# Density and mean nearest-neighbour distance of crystals that contain antimony

The table below lists the density and mean nearest-neighbour distance of 16 crystals that contain antimony, which I calculated with SevenNet-l3i5+D3(BJ) in SevenNet 0.13.0.

| crystal | density (g/cm³) | mean nearest-neighbour distance (Å) |
|---|---|---|
| ScSbO4 (I-4) | 2.4 | 1.898 |
| Na3Sb (Fm-3m) | 3.2 | 3.181 |
| AlInSbP (R3m) | 4.4 | 2.488 |
| InAlSb2 (R3m) | 5.0 | 2.703 |
| BiSb3S6 (R3m) | 5.4 | 2.713 |
| Sb4Se3S3 (Pmn2_1) | 5.4 | 2.605 |
| Ga2InSb2As (I-4m2) | 5.6 | 2.608 |
| BaNaCeSbO6 (F-43m) | 5.7 | 2.220 |
| Cu10Hg2Sb4S13 (I-42m) | 5.8 | 2.297 |
| SbAsTe2S (C2/m) | 6.1 | 2.651 |
| BiSb3Br4O4 (I4mm) | 6.6 | 2.533 |
| BiSb3Se6 (R3m) | 6.6 | 2.852 |
| BiSb3Te6 (R3m) | 7.0 | 3.049 |
| BiSbTe2S (R3m) | 7.0 | 2.957 |
| Bi2Sb2Te3Se3 (R3m) | 7.2 | 2.982 |
| ScPb2SbO6 (Amm2) | 8.3 | 2.099 |

Of all the crystals in the table, ScPb2SbO6 came out with the highest density, 8.3 g/cm³, while ScSbO4 came out with the lowest density, 2.4 g/cm³. The mean nearest-neighbour distance did not follow the density in any clear way here. With only one element replaced by the next one down its group, the density went up each time (BiSb3S6 5.4 g/cm³, BiSb3Se6 6.6 g/cm³, BiSb3Te6 7.0 g/cm³). Averaged over the 4 crystals that contain tellurium, the density was 6.8 g/cm³. For the others the mean was 5.4 g/cm³.